**Band gap and net spin moment per atom across crystals of three elements**

Using Quantum ESPRESSO 7.5 at the PBE+D2 level, we have calculated the band gap and net spin moment per atom of 9 crystals of three elements, and the table below sets them side by side. The crystal structures used here had been relaxed beforehand with rev-vdW-DF2. We should add that the mean atomic mass does not come from the calculations, since it is fixed by the chemical formula alone.

| crystal | structure | mean atomic mass (u) | band gap (eV) | net moment per atom (μB) |
|---|---|---|---|---|
| CoH2O2 | P-3m1 | 18.6 | 0.00 | 0.60 |
| CrSBr | Pmmn | 54.7 | 0.26 | 1.00 |
| MnPS3 | C2/m | 36.4 | 0.31 | 0.00 |
| NiH2O2 | P-3m1 | 18.5 | 1.01 | 0.40 |
| MnPTe3 | C2/m | 93.7 | 0.00 | 0.00 |
| Mn2Sb2O5 | P-3m1 | 48.2 | 0.00 | 1.11 |
| MnH2O2 | P-3m1 | 17.8 | 0.56 | 1.00 |
| VTeSe | P-3m1 | 85.8 | 0.00 | 0.29 |
| NiPS3 | C2/m | 37.2 | 0.43 | 0.00 |

If we separate out the 3 crystals that contain hydrogen, their mean band gap comes to 0.52 eV, compared with 0.17 eV for the others. In most cases, a crystal with a larger band gap has a lower mean atomic mass, though this should be read as a tendency rather than a strict rule. The tendency does not hold for CrSBr and CoH2O2. With a larger band gap (0.26 eV against 0.00 eV), CrSBr still has a higher mean atomic mass (54.7 u against 18.6 u).